This table holds 8 point defects in crystals that contain silicon. Each row gives the change in volume per atom and distance to the site's neighbours, calculated with AM05 in SIESTA 5.4.2.

```
crystal    crystal structure                                            defect  change in volume (%)  mean distance to neighbours (Å)
SiGe5Sn2                P3m1                                              5% P                -0.339                            2.564
Y5Si3               P6_3/mcm                                          16.7% Bi                 2.986                            3.263
Si3N4                  Fd-3m                                          16.7% Sb                11.475                            2.001
SiGe3O8                 P2/m                                           12.5% F                 7.971                            2.244
Si3Ge5Sn2               Imm2                                             20% P                -3.573                            2.327
SiGeO4                  Cmmm  25% Ga, −2.25% biaxial strain in the (001) plane                 0.352                            1.915
SiSn                    P3m1                        Sb-doped, cell of 24 atoms                 0.366                            2.651
SiO2                   I-4m2                                            10% Bi                 0.815                            2.144
```

In this table the change in volume per atom and the distance to the site's neighbours show no clear relation. The 3 crystals that contain oxygen have a mean distance to the site's neighbours of 2.101 Å. The others have a mean of 2.561 Å. The distance to the site's neighbours ranges from 1.915 Å for SiGeO4 with 25% Ga to 3.263 Å for Y5Si3 with 16.7% Bi.